Maximum gap near the Fermi level, change in volume per atom and distance to the site's neighbours of point defects in crystals that contain oxygen

The table below lists maximum gap near the Fermi level, change in volume per atom and distance to the site's neighbours for 6 point defects in crystals that contain oxygen. All values are calculated, using PBE in VASP.

```json
[
  {"crystal": "BaZrO3", "crystal structure": "I4/mcm", "defect": "8.33% Cl", "max. gap near the Fermi level (eV)": 2.79, "change in volume (%)": 5.587, "mean distance to neighbours (Å)": 2.475},
  {"crystal": "MgZnO2", "crystal structure": "P3m1", "defect": "11.1% Sb, −1% biaxial strain in the (0001) plane", "max. gap near the Fermi level (eV)": 1.56, "change in volume (%)": 2.673, "mean distance to neighbours (Å)": 2.186},
  {"crystal": "HfZn2SnO6", "crystal structure": "R3", "defect": "12.5% Ag", "max. gap near the Fermi level (eV)": 1.75, "change in volume (%)": 1.226, "mean distance to neighbours (Å)": 2.221},
  {"crystal": "GaInO3", "crystal structure": "R32", "defect": "12.5% Ge", "max. gap near the Fermi level (eV)": 1.15, "change in volume (%)": 0.883, "mean distance to neighbours (Å)": 1.985},
  {"crystal": "LaLuY2O6", "crystal structure": "P3m1", "defect": "Zr-doped, cell of 30 atoms", "max. gap near the Fermi level (eV)": 3.56, "change in volume (%)": -1.011, "mean distance to neighbours (Å)": 2.168},
  {"crystal": "HfGeO4", "crystal structure": "I4_1/a", "defect": "V-doped, cell of 24 atoms", "max. gap near the Fermi level (eV)": 1.12, "change in volume (%)": -2.695, "mean distance to neighbours (Å)": 2.128}
]
```

If you sort by change in volume per atom, the distance to the site's neighbours mostly rises along with it. A larger change in volume per atom tends to mean a larger distance to the site's neighbours. Compare MgZnO2 with 11.1% Sb with HfZn2SnO6 with 12.5% Ag. MgZnO2 with 11.1% Sb has a larger change in volume per atom (2.673 % against 1.226 %). Its distance to the site's neighbours, though, is smaller: 2.186 Å against 2.221 Å. For change in volume per atom, BaZrO3 with 8.33% Cl is at the top with 5.587 %. V-doped HfGeO4 is at the bottom with −2.695 %.